# Computed volume per atom and elastic constant C11 for crystals that contain palladium

For 12 crystals that contain palladium, the table lists the volume per atom and elastic constant C11 as computed with SevenNet-0. I ran all calculations in SevenNet 0.13.0.

| crystal | volume per atom (Å³) | C11 (GPa) |
|---|---|---|
| Zr6ZnPd (Pm-3) | 20.78 | 124.71 |
| Ta3Pd8Si (P-6m2) | 15.70 | 101.51 |
| Mn2FePd9 (P4/mmm) | 15.09 | 131.66 |
| InAuPdSn (P3m1) | 21.98 | 85.94 |
| AgAuPd2Sn2 (P-3m1) | 18.71 | 96.56 |
| PdCu3N (Pm-3m) | 11.67 | 204.46 |
| CoPdPt (P3m1) | 14.10 | 311.02 |
| Mn3PdN (Pm-3m) | 12.24 | 154.07 |
| Zn2PdPt (P4/mmm) | 14.62 | 131.25 |
| FeCo3Ni3Pd (P-4m2) | 11.44 | 237.87 |
| MnPd (P4/mmm) | 15.28 | 151.34 |
| PdRuSn8 (I-4c2) | 24.15 | 80.31 |

I find the largest volume per atom for PdRuSn8 and the smallest for FeCo3Ni3Pd, at 24.15 Å³ and 11.44 Å³ respectively. Across the table, the volume per atom and the elastic constant C11 broadly move in opposite directions. An exception: CoPdPt has a larger volume per atom than PdCu3N (14.10 Å³ against 11.67 Å³), yet its elastic constant C11 of 311.02 GPa is higher than the 204.46 GPa of PdCu3N. The tendency fails as well for MnPd against Zn2PdPt: the volume per atom is larger for MnPd (15.28 Å³ vs. 14.62 Å³), but the elastic constant C11 of MnPd is higher (151.34 GPa vs. 131.25 GPa). Among the crystals, 3 contain tin. Their mean volume per atom is 21.61 Å³, compared with 14.55 Å³ for the others.